The table lists the maximum shift of a host atom and defect formation energy of 10 point defects in crystals that contain aluminium. All values were calculated with MACE-MPA-0 in MACE 0.3.16.

| crystal | crystal structure | defect | max. shift of a host atom (Å) | defect formation energy (eV) |
|---|---|---|---|---|
| TiAl6W | P4/mmm | Ti-on-W antisite, cell of 32 atoms | 0.03 | -0.928 |
| Hf4AlGaN2 | P-6m2 | Ga-on-Al antisite, cell of 32 atoms | 0.02 | -0.137 |
| Al3CuPt | P3m1 | Cu-on-Al antisite (next to 6 Al, 3 Cu and 2 Pt), cell of 30 atoms | 0.11 | 0.519 |
| TiAl4Cu | Cmmm | Al-on-Cu antisite, cell of 24 atoms | 0.08 | 0.639 |
| AlF3 | ReO3 type | F vacancy, cell of 31 atoms | 0.08 | 1.788 |
| Al2GaAs2P | P3m1 | As-on-Al antisite (next to 3 As and 1 P), cell of 24 atoms | 0.08 | 1.974 |
| AlP | Imm2 | P vacancy, −1% biaxial strain in the (110) plane, cell of 31 atoms | 0.39 | 2.007 |
| Al4InAs2P3 | R3m | Al-on-As antisite (site 1 of 2), cell of 30 atoms | 0.10 | 2.638 |
| Al4AsP3 | R3m | Al-on-P antisite (site 1 of 3), cell of 32 atoms | 0.19 | 3.052 |
| Al2AsP | P-4m2 | As vacancy, cell of 31 atoms | 0.37 | 3.292 |

Of all entries, the defect formation energy of the As vacancy in Al2AsP is highest (3.292 eV). That of the Ti-on-W antisite in TiAl6W is lowest (-0.928 eV). When the crystals are compared, a higher defect formation energy is usually matched by a larger maximum shift of a host atom. The As-on-Al antisite in Al2GaAs2P is an exception. Its defect formation energy is higher than that of the Cu-on-Al antisite in Al3CuPt (1.974 eV against 0.519 eV). Yet its maximum shift of a host atom, 0.08 Å, is smaller than that of the Cu-on-Al antisite in Al3CuPt, 0.11 Å.